# Calculated net spin moment per atom and mean nearest-neighbour distance for crystals of space group R3m that contain oxygen

What follows is a table of net spin moment per atom and mean nearest-neighbour distance for 8 crystals of space group R3m that contain oxygen, computed with PBE in VASP.

| crystal | net moment per atom (μB) | mean nearest-neighbour distance (Å) |
|---|---|---|
| MgCu4O5 | 0.081 | 1.957 |
| FeAgSO | 0.621 | 2.246 |
| ZrRuSnPbO6 | 0.200 | 2.096 |
| FeAgSeO | 0.915 | 2.338 |
| Li2V3MnO8 | 0.571 | 1.947 |
| FeAgTeO | 0.945 | 2.453 |
| Li2Co3NiO8 | 0.057 | 1.877 |
| LiMnO2 | 0.996 | 2.060 |

LiMnO2 has the largest net spin moment per atom here (0.996 μB), and Li2Co3NiO8 the smallest (0.057 μB). Crystals with a larger net spin moment per atom mostly have a larger mean nearest-neighbour distance as well, though not in every case. Compare LiMnO2 with FeAgSO: LiMnO2 has the larger net spin moment per atom, 0.996 μB against 0.621 μB, while its mean nearest-neighbour distance of 2.060 Å is smaller than the 2.246 Å of FeAgSO. With only one element changing down its group, FeAgSO 0.621 μB, FeAgSeO 0.915 μB, FeAgTeO 0.945 μB, the net spin moment per atom rises each time. For the 3 entries that contain iron, the mean net spin moment per atom comes to 0.827 μB. The remaining crystals average 0.381 μB.